This entry gives volumes per atom for 17 crystals that contain zinc. The values come from optB86b-vdW calculations in VASP 6.6.1. Mean atomic mass does not depend on the calculations. The formula fixes it.

| crystal | structure | mean atomic mass (u) | volume per atom (Å³) |
|---|---|---|---|
| Cu2ZnSnS4 | I-4 | 54.93 | 20.004 |
| ZnSnS2 | R3m | 62.05 | 24.720 |
| ZnNiCu2 | P4/mmm | 62.79 | 11.740 |
| Zn3GeTeSe2S | Pm | 73.30 | 23.721 |
| Zn2AlAgSe2S2 | Fmm2 | 60.96 | 22.094 |
| Zn2AlAgSe4 | I-42m | 72.69 | 23.884 |
| ZnO | rock salt | 40.69 | 9.955 |
| ZnCo | WC type | 62.16 | 11.899 |
| Zn2CdO3 | Imm2 | 48.53 | 13.405 |
| CaZn2Sb2 | P-3m1 | 82.87 | 25.427 |
| Zn3PbTeSe2S | Pm | 90.12 | 26.745 |
| ZnCd3Se4 | P-43m | 89.81 | 27.393 |
| ZnSiAsP | I2_12_12_1 | 49.84 | 20.443 |
| Zn2SnPb | Pm | 114.17 | 22.423 |
| LiZn | CsCl type | 36.16 | 14.463 |
| ZnGa2Ni | P-3m1 | 65.88 | 15.959 |
| Zn2Ge3 | C2/m | 69.73 | 18.160 |

ZnCd3Se4 has the largest volume per atom in the table, 27.393 Å³. ZnO has the smallest volume per atom, 9.955 Å³. There is a tendency here. Crystals with a larger volume per atom usually have a higher mean atomic mass. An example that breaks the trend is ZnSiAsP, whose volume per atom of 20.443 Å³ is larger than the 11.740 Å³ of ZnNiCu2, but whose mean atomic mass of 49.84 u is lower than the 62.79 u of ZnNiCu2. The volume per atom is almost equal for Zn2AlAgSe2S2 (22.094 Å³) and Zn2SnPb (22.423 Å³). The mean atomic mass is not: 60.96 u against 114.17 u.